Results for crystals with the wurtzite structure, minimum direct gap, mean nearest-neighbour distance and lattice parameter c

All 11 crystals with the wurtzite structure in the table were run through VASP with optB88-vdW to obtain their minimum direct gap, mean nearest-neighbour distance and lattice parameter c.

```
crystal  minimum direct gap (eV)  mean nearest-neighbour distance (Å)  c (Å)
BN                          8.35                                1.567  4.224
BeO                         7.74                                1.653  4.399
SiC                         4.08                                1.894  5.080
GaN                         1.76                                1.964  5.238
GeC                         2.64                                2.005  5.386
ZnS                         2.02                                2.352  6.304
LiCl                        5.93                                2.367  6.225
SiGe                        0.42                                2.417  6.507
CdS                         0.99                                2.561  6.833
InP                         0.37                                2.575  6.906
LiI                         4.39                                2.763  7.353
```

As a rule, though with exceptions, the mean nearest-neighbour distance is larger in crystals whose lattice parameter c is larger. An exception is ZnS against LiCl. Its lattice parameter c is larger (6.304 Å against 6.225 Å), yet its mean nearest-neighbour distance is smaller (2.352 Å against 2.367 Å). The largest lattice parameter c in the table belongs to LiI (7.353 Å), the smallest lattice parameter c to BN (4.224 Å).